# Minimum direct gaps of crystals of three elements

This table contains calculated values of minimum direct gaps for 11 crystals of three elements. The calculations used MVS and were carried out in VASP. Structural relaxation was performed separately, with r2SCAN. The mean atomic mass is not a calculated result. It follows directly from the chemical formula.

```
crystal                minimum direct gap (eV)  mean atomic mass (u)
ZnGeO3 (R3c)                               2.9                 37.20
TiSnO4 (Cmmm)                              2.3                 38.43
YInN2 (I4_1/amd)                           2.2                 57.94
AgGaS2 (I-42d)                             2.1                 60.43
TiSi3C4 (Amm2)                             2.1                 22.52
HfSi3C4 (Amm2)                             2.0                 38.85
In5AsP4 (Imm2)                             1.7                 77.29
CdGeN2 (I-42d)                             1.6                 53.26
CdGeAs2 (I-42d)                            1.2                 83.72
NbRhPb (half-Heusler)                      1.0                134.34
Si3Ge4Sn (R3m)                             0.7                 61.69
```

Mean atomic mass and minimum direct gap tend to move in opposite directions in this table. Compare TiSnO4 (mean atomic mass 38.43 u, minimum direct gap 2.3 eV) with TiSi3C4 (mean atomic mass 22.52 u, minimum direct gap 2.1 eV). Here the crystal with the higher mean atomic mass has the larger minimum direct gap.

YInN2 and HfSi3C4 also run counter to the tendency. Of the two, YInN2 has the higher mean atomic mass (57.94 u versus 38.85 u), while its minimum direct gap is larger (2.2 eV versus 2.0 eV). The largest value of minimum direct gap is found for ZnGeO3, the smallest for Si3Ge4Sn. The two values are 2.9 eV and 0.7 eV.